### Table of mean nearest-neighbour distance, formation energy and density for a set of crystals that contain titanium

The table below lists the mean nearest-neighbour distance, formation energy and density of 11 crystals that contain titanium, all calculated with vdW-DF-cx in SIESTA 5.4.2.

```
crystal       structure  mean nearest-neighbour distance (Å)  formation energy (eV/atom)  density (g/cm³)
ZrTiTa12            R-3                               2.8272                      0.0438            15.28
TiCu4W3            I4mm                               2.5770                      0.2597            12.74
TiAlBi2O6        P4/mmm                               2.0804                     -2.3346             8.47
HfTi2CN2         I4/mmm                               2.1195                     -1.7719             8.27
TiTa2Mo2Se10       P3m1                               2.5820                     -0.7212             7.31
Ti2TaMoSi4         Pmm2                               2.6184                     -0.4209             6.73
Ti3TaSi3Ge           Pm                               2.5881                     -0.4736             6.60
HfTi2MoSi4         Pmm2                               2.6309                     -0.4344             6.48
ZrTi2N3           P-3m1                               2.1526                     -2.2048             6.18
TiAl3O6              R3                               1.8886                     -3.0830             4.06
Li2TiO3            C2/c                               1.9951                     -2.9445             3.49
```

There is a general tendency for a larger mean nearest-neighbour distance to come with a higher formation energy, with some exceptions. Not every crystal fits, though. TiCu4W3 has a formation energy of 0.2597 eV/atom against -0.4344 eV/atom for HfTi2MoSi4, but its mean nearest-neighbour distance, at 2.5770 Å, is smaller than the 2.6309 Å of HfTi2MoSi4. ZrTiTa12 stands out with the largest mean nearest-neighbour distance in the table (2.8272 Å), and TiAl3O6 has the smallest mean nearest-neighbour distance (1.8886 Å).